## Computed density of states near the Fermi level and formation energy of crystals that contain bismuth

The calculations covered 11 crystals that contain bismuth. They were done in the unnamed code with r2SCAN. The table records the density of states near the Fermi level and formation energy for each.

| crystal | DOS within 0.2 eV of the Fermi level (states/eV per atom) | formation energy (eV/atom) |
|---|---|---|
| TiAlBi2O6 (P4/mmm) | 0.366 | -2.1305 |
| InSnBi (I4mm) | 0.511 | 0.1616 |
| TiAlBi2O6 (R-3) | 0.301 | -2.1879 |
| ScBiS2 (C2/c) | 0.120 | -1.4461 |
| Ba2FeBiO6 (Fm-3m) | 0.086 | -2.0850 |
| PtBi2 (P31m) | 0.376 | -0.2214 |
| Ga2CdBi2 (Cmmm) | 0.473 | 0.2130 |
| ThBiSe (P4/nmm) | 0.418 | -1.2816 |
| Ga2InBi2P (P3m1) | 0.121 | -0.0421 |
| Ba2PbBiS6 (C2/m) | 0.390 | -1.0496 |
| InBi (CsCl type) | 0.567 | 0.1105 |

A higher density of states near the Fermi level generally went with a higher formation energy. This was a tendency, not a strict rule. ThBiSe went against this. Its density of states near the Fermi level was higher than that of Ga2InBi2P (0.418 states/eV per atom against 0.121 states/eV per atom). Yet its formation energy was lower: -1.2816 eV/atom against -0.0421 eV/atom. The same happened with TiAlBi2O6 (P4/mmm) and ScBiS2. TiAlBi2O6 (P4/mmm) had a higher density of states near the Fermi level (0.366 states/eV per atom for TiAlBi2O6 (P4/mmm), 0.120 states/eV per atom for ScBiS2). But its formation energy was lower, at -2.1305 eV/atom compared with -1.4461 eV/atom. Compare ScBiS2 with Ga2InBi2P. Their density of states near the Fermi level values were close, 0.120 states/eV per atom and 0.121 states/eV per atom. Their formation energy values, -1.4461 eV/atom and -0.0421 eV/atom, were clearly apart.